**Survey of crystals that contain hafnium with respect to density and mean nearest-neighbour distance**

Calculations with SevenNet-l3i5 in SevenNet 0.13.0 were carried out for 19 crystals that contain hafnium. The table gives the resulting density and mean nearest-neighbour distance. The mean atomic mass requires no calculation of the crystal, as it is fixed by the chemical formula.

| crystal | structure | density (g/cm³) | mean atomic mass (u) | mean nearest-neighbour distance (Å) |
|---|---|---|---|---|
| Sr2HfSi2O8 | P4bm | 4.68 | 41 | 1.82 |
| HfW2GeO10 | Pmm2 | 7.05 | 56 | 1.88 |
| ZrHf2GeO8 | Pm | 7.68 | 54 | 1.98 |
| HfGeSn2O8 | P-1 | 7.17 | 51 | 1.99 |
| HfO2 | C2/m | 7.94 | 70 | 2.00 |
| Zr3HfZn4O12 | R3 | 6.21 | 45 | 2.02 |
| HfMnF6 | Fm-3m | 4.06 | 43 | 2.02 |
| Zr2HfTiO8 | P-4m2 | 6.62 | 45 | 2.04 |
| Hf3SnO8 | P-4m2 | 9.40 | 65 | 2.05 |
| ZrHfO4 | Pban | 8.03 | 56 | 2.06 |
| Hf3N4 | I-43d | 8.95 | 84 | 2.06 |
| HfTiRu2O8 | P4mm | 7.75 | 46 | 2.12 |
| HfTiN2 | P-6m2 | 9.93 | 64 | 2.18 |
| SrHf2PbO6 | I-42m | 8.84 | 75 | 2.20 |
| ZrHfN | Pmn2_1 | 9.83 | 95 | 2.25 |
| ZrHfSn2S8 | C2/m | 4.36 | 64 | 2.58 |
| HfTa4NbSi12 | I222 | 8.24 | 74 | 2.59 |
| ZrHfSiGe | Pmn2_1 | 8.49 | 93 | 2.65 |
| HfCu | CsCl type | 11.87 | 121 | 2.80 |

As a rule, the crystals whose mean nearest-neighbour distance is larger are also those whose mean atomic mass is higher. The tendency is not without exceptions. The tendency does not hold for HfTiRu2O8 and HfO2: with 2.12 Å the mean nearest-neighbour distance of HfTiRu2O8 is larger than the 2.00 Å of HfO2, while the mean atomic mass of HfTiRu2O8, 46 u, is lower than that of HfO2, 70 u.

At the two ends of the range in mean nearest-neighbour distance are Sr2HfSi2O8, with 1.82 Å, and HfCu, with 2.80 Å. For Zr2HfTiO8 and Hf3N4, the mean nearest-neighbour distance values of 2.04 Å and 2.06 Å are nearly equal, whereas the mean atomic mass values of 45 u and 84 u are not.

Whether all of these crystals can actually be prepared is not determined by the calculations, and several of them exist only on paper.